# Formation energy, effective electron mass, density and band gap of crystals that contain indium: calculated values

For 13 crystals that contain indium, the formation energy, effective electron mass, density and band gap were calculated with PBE, using CP2K, and are listed below.

```
crystal             formation energy (eV/atom)  electron mass (mₑ)  density (g/cm³)  band gap (eV)
Al3GaIn2Sb6 (C2)                       -0.1643                0.02              4.7          0.308
Al3In4As7 (C2)                         -0.3438                0.03              4.7          0.319
Al3InSb2As2 (Fmm2)                     -0.2725                0.06              4.3          0.417
RbCaInP2 (P-4m2)                       -0.5585                0.21              2.8          0.729
Li2AlInSe4 (I-4)                       -0.9969                0.26              3.8          2.053
ScAlIn2O6 (P-6m2)                      -2.3233                0.27              5.4          1.949
Sc2InBN4 (Cm)                          -0.8238                0.28              3.9          0.724
ScInO3 (R3m)                           -2.4630                0.29              5.2          2.082
YInO3 (P3m1)                           -2.4156                0.29              6.2          1.750
GaInBi2O6 (P-6m2)                      -1.2496                0.37              7.7          1.225
Na2CrInO4 (C2/m)                       -1.7414                0.38              4.9          1.293
TaInPb2O6 (P4/mmm)                     -1.8095                0.48              9.4          1.639
AlInGeSnO6 (R3)                        -1.6755                1.13              5.8          1.237
```

Across the table, the formation energy mostly decreases as the effective electron mass increases. AlInGeSnO6 and ScInO3 depart from this tendency. The effective electron mass of AlInGeSnO6 is larger (1.13 mₑ against 0.29 mₑ), but its formation energy is higher (-1.6755 eV/atom against -2.4630 eV/atom). Not all of these crystals are necessarily possible to make. Calculations of this type cannot decide that, and some exist only on paper.